**Crystals that contain indium: computed mean nearest-neighbour distance and density**

The following mean nearest-neighbour distance and density of 10 crystals that contain indium were calculated with VASP 6.6.1 at the PBE level. Volumes from PBE are usually a little larger than measured ones, which makes the densities slightly too low. These results do not tell whether each crystal can be prepared, and some of the structures exist only on paper.

| crystal | structure | mean nearest-neighbour distance (Å) | density (g/cm³) |
|---|---|---|---|
| Na2In3Sn2Pb | Pmmm | 3.34 | 6.37 |
| In3Ag3Sn2 | Pmm2 | 2.95 | 7.83 |
| In4AgPt | P4/mmm | 2.85 | 8.59 |
| BaTiInSi2 | Cmmm | 2.73 | 5.03 |
| In4SbAs3 | Cm | 2.70 | 5.35 |
| Y2InN3 | C2/c | 2.41 | 6.50 |
| GaInBAs3 | P3m1 | 2.33 | 5.22 |
| NaInO | P4_222 | 2.22 | 3.82 |
| CrInO3 | R3c | 2.02 | 6.30 |
| RbKIn2B2P4H2O18 | P1 | 1.58 | 3.41 |

The densities span 3.41 g/cm³ (RbKIn2B2P4H2O18) to 8.59 g/cm³ (In4AgPt). As a rule, though not strictly, densities and mean nearest-neighbour distances rise together in this table. CrInO3 and BaTiInSi2 go against this tendency: CrInO3 has the higher density (6.30 g/cm³ against 5.03 g/cm³), yet its mean nearest-neighbour distance is smaller (2.02 Å against 2.73 Å).